The table lists the density, volume per atom and density of states near the Fermi level of 7 crystals of space group P6_3/mmc, calculated with LAK in VASP.

```
crystal  density (g/cm³)  volume per atom (Å³)  DOS within 0.2 eV of the Fermi level (states/eV per atom)
Cu3Ir               12.3                  12.9                                                      0.908
Ni2Si                7.3                  11.0                                                      0.563
NbC                  6.3                  13.7                                                      0.441
V2PC                 5.3                  11.2                                                      0.411
Cu                   8.6                  12.2                                                      0.300
Hf2InC              11.1                  18.1                                                      0.231
ReB2                12.5                   9.2                                                      0.200
```

The volume per atom does not follow the density of states near the Fermi level in any clear way here. Of all entries, Hf2InC reaches the largest volume per atom (18.1 Å³), while ReB2 shows the smallest (9.2 Å³). Among the 3 crystals that contain carbon, the mean volume per atom is 14.3 Å³, against 11.3 Å³ for all other entries.